# Table of Young's modulus and Debye temperature for crystals of three elements

We calculated the Young's modulus and Debye temperature of 7 crystals of three elements with PBEsol, using VASP 6.6.1, and list them in the following table. Unlike the calculated columns, the mean atomic mass comes from the formula.

\begin{tabular}{lrrr}
\hline
crystal & Young's modulus (GPa) & elastic Debye temperature (K) & mean atomic mass (u) \\
\hline
SrCrO3 (cubic perovskite) & 284 & 662.6 & 37.52 \\
HfPbO3 (cubic perovskite) & 238 & 412.8 & 86.74 \\
CaMgSe2 (P4/mmm) & 92 & 353.2 & 55.58 \\
CsNa3F4 (Pm-3m) & 44 & 294.0 & 34.73 \\
KNa3Cl4 (Pm-3m) & 33 & 284.4 & 31.23 \\
Zn3Te2Se (I-4m2) & 65 & 236.8 & 88.39 \\
CdPb3Te4 (R-3m) & 51 & 162.1 & 155.55 \\
\hline
\end{tabular}

A higher Young's modulus mostly goes with a higher Debye temperature, though not in every case. The trend does not hold for Zn3Te2Se and CsNa3F4, among others: Zn3Te2Se has the higher Young's modulus of the two (65 GPa against 44 GPa) but a lower Debye temperature (236.8 K against 294.0 K). KNa3Cl4 sits at the bottom of the Young's modulus range with 33 GPa, and SrCrO3 at the top with 284 GPa.